Results for point defects in crystals that contain oxygen: change in volume per atom, maximum gap near the Fermi level and substitution energy

The change in volume per atom, maximum gap near the Fermi level and substitution energy of 11 point defects in crystals that contain oxygen were computed at the r2SCAN level with the unnamed code. The table below gives the results.

| crystal | crystal structure | defect | change in volume (%) | max. gap near the Fermi level (eV) | substitution energy (eV) |
|---|---|---|---|---|---|
| MgZn5O6 | P3m1 | Al-doped, cell of 36 atoms | -0.010 | 1.4 | -2.60 |
| SrTiO3 | I4/mcm | Y-doped, cell of 40 atoms | -0.801 | 2.6 | -0.39 |
| ZnSb2O4 | P4_2/mbc | B-doped, cell of 28 atoms | -6.003 | 2.2 | 0.65 |
| LiO | P6_3/mmc | Na-doped, cell of 72 atoms | 1.665 | 2.8 | 0.89 |
| La2MgCoO6 | R-3 | Rh-doped, cell of 40 atoms | 1.675 | 0.8 | 1.03 |
| La2O3 | P-3m1 | Eu-doped, cell of 45 atoms | -0.688 | 3.1 | 1.50 |
| Sr2SnO4 | Cmce | In-doped, cell of 28 atoms | 1.089 | 3.5 | 2.60 |
| GeSnO4 | P2/c | H-doped, cell of 24 atoms | 2.236 | 2.6 | 4.77 |
| ZrO2 | P2_1/c | Sn-doped, cell of 24 atoms | 0.195 | 4.0 | 6.16 |
| Ba3ZrHf2O9 | P4/mmm | Fe-doped, cell of 30 atoms | -2.557 | 0.7 | 7.84 |
| PbTiO3 | P4mm | Li-doped, cell of 30 atoms | 0.208 | 1.2 | 8.45 |

Across the entries, the change in volume per atom and the maximum gap near the Fermi level varied without a clear pattern between them. All defects were treated as neutral. Defect energies were computed for atoms exchanged with the pure elements.